Table of outward shift of the neighbours, maximum shift of a host atom and density of states near the Fermi level for point defects in crystals that contain platinum

For 17 point defects in crystals that contain platinum, the outward shift of the neighbours, maximum shift of a host atom and density of states near the Fermi level were calculated with PBEsol in VASP. The results follow.

```
crystal      crystal structure                                                       defect  mean outward shift of neighbours (Å)  max. shift of a host atom (Å)  DOS within 0.4 eV of the Fermi level (states/eV per atom)
PtRu                   WC type                                 Pt vacancy, cell of 35 atoms                                -0.067                           0.09                                                      1.351
TiPt                      Pmma                                 Ti vacancy, cell of 31 atoms                                -0.061                           0.30                                                      1.003
FePt3               Cu3Au type                                 Pt vacancy, cell of 31 atoms                                -0.059                           0.07                                                      1.021
ZrPtSi2                 Pmc2_1                          Pt-on-Zr antisite, cell of 32 atoms                                -0.055                           0.94                                                      0.424
Pt2Si                    P-62m                   Si vacancy (9-fold site), cell of 26 atoms                                -0.047                           0.25                                                      0.373
Al6Pt6W                     Cm                   Al vacancy (site 2 of 4), cell of 25 atoms                                -0.043                           0.17                                                      0.432
Mg2AgPt                 P4/mmm                                 Pt vacancy, cell of 31 atoms                                -0.031                           0.08                                                      0.333
PtTeSe                    P3m1                          Se-on-Te antisite, cell of 27 atoms                                -0.030                           0.05                                                      0.328
Pt2SiGe                   Pmma  Si-on-Pt antisite (next to 2 Ge and 4 Si), cell of 32 atoms                                -0.013                           0.18                                                      0.315
PdPtSi                    Amm2                  Pd vacancy (11-fold site), cell of 26 atoms                                -0.005                           0.14                                                      0.212
Al3Cu3AgPt5               P2/m  Cu-on-Al antisite (next to 4 Cu and 8 Pt), cell of 24 atoms                                -0.003                           0.07                                                      0.241
Pt2Mo                     Immm                                 Mo vacancy, cell of 26 atoms                                -0.002                           0.05                                                      0.673
PdPt3Si2                  Amm2            Si-on-Pd antisite (site 1 of 2), cell of 36 atoms                                 0.026                           0.26                                                      0.212
Pt4SiGe                   C2/m                          Ge-on-Si antisite, cell of 24 atoms                                 0.045                           0.06                                                      0.262
PdPt7Si7Ge                  Pm            Ge-on-Pt antisite (site 3 of 5), cell of 32 atoms                                 0.056                           0.24                                                      0.286
PdPtTe2Se2                P3m1                                 Pt vacancy, cell of 23 atoms                                 0.099                           0.21                                                      0.420
PtBiTe                   P2_13                          Bi-on-Pt antisite, cell of 24 atoms                                 0.242                           0.26                                                      0.398
```

Knowing the maximum shift of a host atom of a crystal in this table says little about its density of states near the Fermi level.